Calculated electron affinity, minimum direct gap and ionisation energy of films that contain lanthanum

For 17 films that contain lanthanum we tabulate the electron affinity, minimum direct gap and ionisation energy. These are computed results, obtained with HSE06@PBE using GPAW 26.7.0. Note for reference: the atomic positions and cells were relaxed with PBE before these calculations were run.

```
crystal,crystal structure,film,electron affinity (eV),minimum direct gap (eV),ionisation energy (eV)
LaBiS3(11-20),P3m1,4.6 Å,3.69,2.31,5.995
NaLaSeO(11-20),R3m,12.0 Å,2.08,2.62,4.700
RbLaO2(11-20),R-3m,5.6 Å,1.16,2.71,3.855
NaLaO2(110),–,"8 Å, La at the surface",1.44,3.02,4.427
LaSO(110),Cmce,8.2 Å,1.37,3.09,4.366
Na5La3Lu2O10(110),–,"8 Å, Lu at the surface",2.09,3.59,5.635
Ba2LaTaO6(010),C2/m,6.1 Å,2.05,3.71,5.703
LaAgO2(11-20),R-3m,7.7 Å,1.61,4.00,5.493
LaLu2YO6(11-20),–,"8 Å, Y at the surface",1.54,4.43,5.723
LaNbSi2O8(100),I-4m2,6.9 Å,3.92,4.53,8.315
LaLuO3(11-20),P3m1,3.8 Å,1.36,4.61,5.806
La2WO6(11-20),R-3,6.4 Å,2.00,4.96,6.950
La2O3(0001),P-3m1,6.2 Å,1.35,5.47,6.743
LaAlO3(100),I4/mcm,8.1 Å,1.74,5.62,7.272
LaOF(110),half-Heusler,4.1 Å,0.93,5.73,6.465
LaBO3(010),P2_1/m,10.3 Å,1.26,6.36,7.617
LaClO(100),P4/nmm,4.1 Å,1.13,7.13,8.048
```

As a general trend, a crystal with a higher ionisation energy tends to have a larger minimum direct gap too. One case running against this is LaBiS3(11-20), whose ionisation energy (5.995 eV) exceeds that of LaAgO2(11-20) (5.493 eV) while its minimum direct gap (2.31 eV) is smaller than that of LaAgO2(11-20) (4.00 eV).